# The bulk modulus, minimum optical phonon frequency and Young's modulus of crystals that contain sulfur

Here we collect 13 crystals that contain sulfur and list their bulk modulus, minimum optical phonon frequency and Young's modulus. All values were calculated with PET-OMAD-S, using UPET.

```
crystal	bulk modulus (GPa)	min. optical phonon at Γ (cm⁻¹)	Young's modulus (GPa)
MgCd2S3 (P3m1)	58	37.49	46
Cd4HgSeS4 (I-4m2)	58	28.82	42
Cu6SbAsS8 (Pm)	79	52.57	72
Cd2HgSe2S (Imm2)	54	27.12	40
MgZn3HgS5 (R3m)	66	29.70	65
NiS (NiAs type)	145	97.10	56
Cd2Hg6SeS7 (Cm)	57	15.08	39
ZnCu2PbS4 (I-42m)	69	69.94	66
CdZnS2 (R3m)	66	53.36	64
Hg6TeSe2S3 (Cm)	50	12.33	35
Ti4SeS7 (R3m)	49	96.42	71
Mg2CdS3 (I-4m2)	57	66.17	47
Li2S (antifluorite)	38	331.20	73
```

You will see that Young's modulus and minimum optical phonon frequency tend to rise together: where the Young's modulus is higher, the minimum optical phonon frequency is mostly higher as well. A counterexample is Cu6SbAsS8, which has a higher Young's modulus than NiS (72 GPa against 56 GPa) and still a minimum optical phonon frequency that is lower (52.57 cm⁻¹ against 97.10 cm⁻¹). A similar Young's modulus does not mean a similar minimum optical phonon frequency. For Cu6SbAsS8 the values are 72 GPa and 52.57 cm⁻¹, for Li2S they are 73 GPa and 331.20 cm⁻¹.